Band gap, birefringence and refractive index of crystals that contain titanium, computed values

Listed here are 11 crystals that contain titanium together with their band gap, birefringence and refractive index, which were computed with PBEsol using VASP 6.6.1. The mean atomic mass needs no calculation of the crystal and is obtained from the formula alone.

```json
[
  {"crystal": "Li4Ti2SiGeO10", "structure": "P-4m2", "band gap (eV)": 3.5, "mean atomic mass (u)": 21.34, "birefringence, extraordinary less ordinary index": -0.073, "long-wavelength refractive index": 1.9},
  {"crystal": "TiSiO4", "structure": "I-4", "band gap (eV)": 4.1, "mean atomic mass (u)": 23.32, "birefringence, extraordinary less ordinary index": 0.000, "long-wavelength refractive index": 1.6},
  {"crystal": "ZrTi3O8", "structure": "I-42m", "band gap (eV)": 2.5, "mean atomic mass (u)": 30.23, "birefringence, extraordinary less ordinary index": -0.346, "long-wavelength refractive index": 2.7},
  {"crystal": "TiGeO4", "structure": "I-4m2", "band gap (eV)": 2.5, "mean atomic mass (u)": 30.75, "birefringence, extraordinary less ordinary index": 0.015, "long-wavelength refractive index": 2.3},
  {"crystal": "Ca2TiSnO6", "structure": "R3", "band gap (eV)": 3.2, "mean atomic mass (u)": 34.27, "birefringence, extraordinary less ordinary index": -0.188, "long-wavelength refractive index": 2.1},
  {"crystal": "ZrTiGe2O8", "structure": "I-4", "band gap (eV)": 2.7, "mean atomic mass (u)": 34.36, "birefringence, extraordinary less ordinary index": -0.094, "long-wavelength refractive index": 2.4},
  {"crystal": "TiCoP", "structure": "half-Heusler", "band gap (eV)": 1.4, "mean atomic mass (u)": 45.92, "birefringence, extraordinary less ordinary index": 0.000, "long-wavelength refractive index": 4.3},
  {"crystal": "BaTiO3", "structure": "R-3", "band gap (eV)": 3.5, "mean atomic mass (u)": 46.64, "birefringence, extraordinary less ordinary index": -0.151, "long-wavelength refractive index": 2.2},
  {"crystal": "HfTiO4", "structure": "P321", "band gap (eV)": 3.5, "mean atomic mass (u)": 48.39, "birefringence, extraordinary less ordinary index": -0.004, "long-wavelength refractive index": 1.7},
  {"crystal": "HfTiN2F2", "structure": "P-4m2", "band gap (eV)": 2.2, "mean atomic mass (u)": 48.73, "birefringence, extraordinary less ordinary index": -0.187, "long-wavelength refractive index": 2.8},
  {"crystal": "Zr2TiPb3O9", "structure": "P3m1", "band gap (eV)": 2.8, "mean atomic mass (u)": 66.39, "birefringence, extraordinary less ordinary index": -0.088, "long-wavelength refractive index": 2.6}
]
```

Of all the crystals in the table, TiCoP shows the highest refractive index (4.3) and TiSiO4 the lowest (1.6). There is a general tendency for the refractive index to be lower in crystals whose band gap is larger. The tendency does not hold for every pair. Zr2TiPb3O9 has the larger band gap (2.8 eV against 2.5 eV for TiGeO4), yet its refractive index of 2.6 is higher than that of TiGeO4, at 2.3.